### A table of surface energy and mean nearest-neighbour distance for films that contain nickel

Using LAMMPS with EAM, the surface energy and mean nearest-neighbour distance of 12 films that contain nickel were calculated, and they are listed in the following table.

```
crystal          crystal structure   film  surface energy (J/m²)  mean nearest-neighbour distance (Å)
CoNiPt(100)                   Imm2  6.6 Å                    2.6                               2.5204
NiCu2Pt(010)                  C2/m  7.9 Å                    2.4                               2.4969
Co2Ni2Pt(11-20)                R3m  7.7 Å                    2.3                               2.4790
FeNi2Pt(110)                  Pmmm  4.1 Å                    2.2                               2.4869
NiPdPt2(110)                  Pmmm  6.7 Å                    2.1                               2.6050
Co2NiPd(11-20)                R-3m  5.1 Å                    1.9                               2.4666
Fe2Ni(10-10)                 P-3m1  7.0 Å                    1.9                               2.4349
FeCoNi(010)                   Imm2  3.5 Å                    1.9                               2.4680
Fe3CoNiPd(010)                Amm2  3.6 Å                    1.7                               2.4894
NiPd(110)                   P4/mmm  9.4 Å                    1.6                               2.5944
Fe2NiCu(110)                P4/mmm  5.4 Å                    1.6                               2.5002
Al5NiAg2(110)                 Pmm2  9.3 Å                    1.0                               2.7275
```

The surface energy ranges from 1.0 J/m² for Al5NiAg2(110) to 2.6 J/m² for CoNiPt(100). In this table, the surface energy and the mean nearest-neighbour distance show no clear relation. The 5 crystals that contain platinum have a mean surface energy of 2.3 J/m², while the others have one of 1.7 J/m².